**Calculated band gaps of crystals of space group P-4m2**

Calculations with PBE in CP2K 2026.2 gave the band gaps listed here for 6 crystals of space group P-4m2. The geometries used here came from an earlier relaxation with PBEsol. The mean atomic mass was not a calculated result but followed from the formula.

| crystal | mean atomic mass (u) | band gap (eV) |
|---|---|---|
| Hf3SnO8 | 65 | 2.6 |
| HfTiO4 | 48 | 2.4 |
| HfTiNi2Sn2 | 97 | 0.5 |
| Si3C | 24 | 0.0 |
| KCrCuN2 | 37 | 0.0 |
| Zr2NbGeO8 | 40 | 0.0 |

- On the whole, the mean atomic mass rose with the band gap, though not in every case.
- This did not hold for Hf3SnO8 and HfTiNi2Sn2. Hf3SnO8 had a larger band gap (2.6 eV, against 0.5 eV for HfTiNi2Sn2), and yet its mean atomic mass was lower: 65 u against 97 u.
- For the crystals that contain hafnium, 3 in all, the mean band gap came to 1.8 eV. The others averaged 0.0 eV.